# Computed volume per atom, formation energy and density for crystals that contain chromium

For 10 crystals that contain chromium, the volume per atom, formation energy and density were calculated with PBE using CP2K and are given below. Mean atomic masses follow from the composition and are not outputs of the calculations.

| crystal | structure | volume per atom (Å³) | formation energy (eV/atom) | mean atomic mass (u) | density (g/cm³) |
|---|---|---|---|---|---|
| Ta3CrC2 | P6_3/mmc | 12.717 | −0.357 | 103.1 | 13.5 |
| CrRe2O9 | P4/mmm | 12.915 | −1.608 | 47.4 | 6.1 |
| CrReW2O12 | I4/mmm | 13.250 | −1.842 | 49.9 | 6.2 |
| Cr3Ge | Cu3Au type | 12.280 | 0.216 | 57.2 | 7.7 |
| ZrCrN2 | P4/mmm | 10.925 | −1.149 | 42.8 | 6.5 |
| CrReS6 | P4/m | 19.540 | −0.186 | 53.8 | 4.6 |
| Cr2WB3 | Cmcm | 9.105 | −0.460 | 53.4 | 9.7 |
| CrW2TeO12 | Pm | 14.430 | −1.496 | 46.2 | 5.3 |
| CrOsW2O12 | Imm2 | 13.351 | −1.690 | 50.1 | 6.2 |
| CrSb2 | Pnn2 | 23.976 | 0.032 | 98.5 | 6.8 |

Cr3Ge has the highest formation energy in the table at 0.216 eV/atom, while CrReW2O12 has the lowest at −1.842 eV/atom. A higher formation energy mostly goes with a higher mean atomic mass. Compared with CrReW2O12, ZrCrN2 has a higher formation energy, −1.149 eV/atom against −1.842 eV/atom, and nevertheless a lower mean atomic mass, 42.8 u against 49.9 u.

Compared with measurement, PBE generally yields slightly expanded volumes and thus slightly underestimated densities. The calculations leave open whether every crystal listed can be made. A number of them have not been realised outside computation.